Calculations with MACE-MPA-0 in MACE 0.3.16 provide the distance to the site's neighbours, change in volume per atom and substitution energy of the 13 zinc-doped crystals compiled below.

```
crystal	crystal structure	defect	mean distance to neighbours (Å)	change in volume (%)	substitution energy (eV)
AgInTe2	R-3m	Zn-doped, cell of 28 atoms	2.941	-1.538	0.4
AlGa2InO6	R3	Zn-doped, cell of 40 atoms	2.184	-0.965	1.1
Al10WMo	P312	Zn-doped, cell of 36 atoms	2.767	-0.290	0.1
Zr3Nb2Ga3	P6_3/mcm	Zn-doped, cell of 32 atoms	2.900	-0.008	1.0
Li4La2InTl	R-3m	Zn-doped, cell of 32 atoms	3.045	-0.003	1.3
AlCuGeSe4	I-4	Zn-doped, cell of 35 atoms	2.482	0.037	0.9
AlGa2P3	P3m1	Zn-doped, cell of 24 atoms	2.381	0.153	0.2
GeTe	R3m	Zn-doped, cell of 32 atoms	3.162	0.522	-0.2
Ni	fcc	Zn-doped, cell of 27 atoms	2.512	0.637	-0.4
AlGaO3	R3c	Zn-doped, cell of 40 atoms	2.106	0.771	2.2
AlCuSi2N4	I-4	Zn-doped, cell of 32 atoms	2.030	0.953	2.0
InAlN2	Cm	Zn-doped, cell of 36 atoms	2.084	1.137	3.2
TiAl2O5	Cmcm	Zn-doped, cell of 48 atoms	2.102	1.737	5.3
```

- The substitution energy of Zn-doped TiAl2O5, 5.3 eV, is the highest substitution energy in the set. At the other end lies Zn-doped Ni, with -0.4 eV.
- A larger distance to the site's neighbours generally goes with a lower substitution energy in this set.
- Comparing Zn-doped Li4La2InTl with Zn-doped AlGa2P3 gives a counterexample. The distance to the site's neighbours of Zn-doped Li4La2InTl (3.045 Å) exceeds that of Zn-doped AlGa2P3 (2.381 Å), while the substitution energy of Zn-doped Li4La2InTl (1.3 eV) is higher than that of Zn-doped AlGa2P3 (0.2 eV).
- Likewise, Zn-doped AgInTe2 has a larger distance to the site's neighbours than Zn-doped Ni (2.941 Å and 2.512 Å, respectively), while the substitution energy of Zn-doped AgInTe2 (0.4 eV) is higher than that of Zn-doped Ni (-0.4 eV).